# Crystals that contain oxygen: effective hole mass and minimum direct gap

The effective hole mass and minimum direct gap of 12 crystals that contain oxygen are given below. Each value is a calculated result. The calculations used MS2 in GPAW 26.7.0. Before these calculations, the structures had been relaxed with PBEsol.

<table>
<tr><th>crystal</th><th>structure</th><th>hole mass (mₑ)</th><th>minimum direct gap (eV)</th></tr>
<tr><td>Cu2O</td><td>Pn-3m</td><td>0.3</td><td>0.721</td></tr>
<tr><td>ZnCdSn2O6</td><td>R3</td><td>2.5</td><td>1.543</td></tr>
<tr><td>Ga2CoO4</td><td>spinel</td><td>3.0</td><td>1.591</td></tr>
<tr><td>GeTeO4</td><td>Cmmm</td><td>0.5</td><td>1.613</td></tr>
<tr><td>SnSiO4</td><td>P-4m2</td><td>1.5</td><td>2.105</td></tr>
<tr><td>CeO2</td><td>fluorite</td><td>1.4</td><td>2.295</td></tr>
<tr><td>CsRbO2</td><td>Imm2</td><td>1.9</td><td>2.408</td></tr>
<tr><td>MgSnO3</td><td>R-3</td><td>1.8</td><td>3.308</td></tr>
<tr><td>HfSi2SnO8</td><td>I-4m2</td><td>2.3</td><td>3.416</td></tr>
<tr><td>Li2TiWO6</td><td>R3</td><td>1.8</td><td>3.927</td></tr>
<tr><td>CdCO3</td><td>R-3c</td><td>1.6</td><td>3.979</td></tr>
<tr><td>Al3GaO6</td><td>R3</td><td>1.8</td><td>5.268</td></tr>
</table>

No clear link between the effective hole mass and the minimum direct gap appears in this table.